Reading a table of crystals that contain chromium: maximum atomic spin moments

Consider the following 16 crystals that contain chromium. Their maximum atomic spin moments were calculated using SIESTA at the optB88-vdW level, and the results are given in the table. The crystal structures had been relaxed beforehand with PBEsol. The mean atomic mass is simply worked out from the formula, and so stands apart from the calculated values.

| crystal | max. spin moment of an atom (μB) | mean atomic mass (u) |
|---|---|---|
| TiCrB3 (Cmcm) | 1.112 | 26 |
| Nb2CrWN4 (Pmm2) | 1.133 | 60 |
| Nb2CrWN4 (Fmm2) | 1.381 | 60 |
| Nb2CrWN4 (Amm2) | 1.397 | 60 |
| SrCrO3 (cubic perovskite) | 1.477 | 38 |
| Ti3CrN4 (C2/m) | 1.598 | 31 |
| Rb4CrS4 (P-43m) | 1.876 | 58 |
| TiCrO4 (Cmmm) | 1.968 | 27 |
| CrCo2Si (Heusler) | 1.978 | 49 |
| ZrNbCrN3 (Imm2) | 2.370 | 46 |
| Cr2O3 (R-3c) | 2.523 | 30 |
| NbCrMoN3 (Imm2) | 2.526 | 47 |
| CrAgO2 (C2/m) | 2.557 | 48 |
| NbCrWN3 (Imm2) | 2.595 | 62 |
| MgCr2O4 (I4_1/amd) | 2.596 | 27 |
| Cr2CuS4 (I4_1/amd) | 2.734 | 42 |

The mean atomic mass does not follow the maximum atomic spin moment in any obvious way here. Compare Cr2O3 and NbCrMoN3. Their maximum atomic spin moments are nearly equal (2.523 μB and 2.526 μB), whereas the mean atomic mass is 30 u for the one and 47 u for the other.